### Calculated volume per atom, density, bulk modulus and Young's modulus for crystals that contain zinc

What follows is a table of 10 crystals that contain zinc. The volume per atom, density, bulk modulus and Young's modulus in it were calculated at the MACE-MPA-0 level with MACE 0.3.16.

| crystal | structure | volume per atom (Å³) | density (g/cm³) | bulk modulus (GPa) | Young's modulus (GPa) |
|---|---|---|---|---|---|
| Mg3ZnCoO5 | Imm2 | 9.9 | 4.7 | 150.79 | 202 |
| Sr2TiZnO6 | P4/mmm | 12.5 | 5.1 | 118.70 | 137 |
| ZnCdGe4O10 | Amm2 | 11.8 | 5.5 | 136.32 | 136 |
| CaZnAl8Co2 | Cmmm | 17.4 | 3.5 | 78.75 | 104 |
| MgZn4CdO6 | P3 | 13.0 | 5.3 | 115.06 | 93 |
| Zn5Te2SeS2 | C222_1 | 24.5 | 4.9 | 52.19 | 58 |
| MgZn2Cd2S5 | R3m | 23.2 | 3.9 | 56.72 | 53 |
| Zn3Sb2O8 | C2/c | 15.4 | 4.7 | 34.67 | 49 |
| ZnPbAsP | P3m1 | 26.3 | 6.0 | 29.07 | 36 |
| Ba3ZnP2O | P4/mmm | 31.1 | 4.2 | 33.04 | 35 |

As a rough rule, crystals with a higher bulk modulus here also tend to have a higher Young's modulus, though not in every case. For ZnCdGe4O10 and Sr2TiZnO6, the bulk modulus is 136.32 GPa and 118.70 GPa, and the Young's modulus is 136 GPa and 137 GPa. Here the crystal with the higher bulk modulus has the lower Young's modulus, against the tendency. Of all the entries, Ba3ZnP2O has the lowest Young's modulus (35 GPa), while Mg3ZnCoO5 has the highest (202 GPa).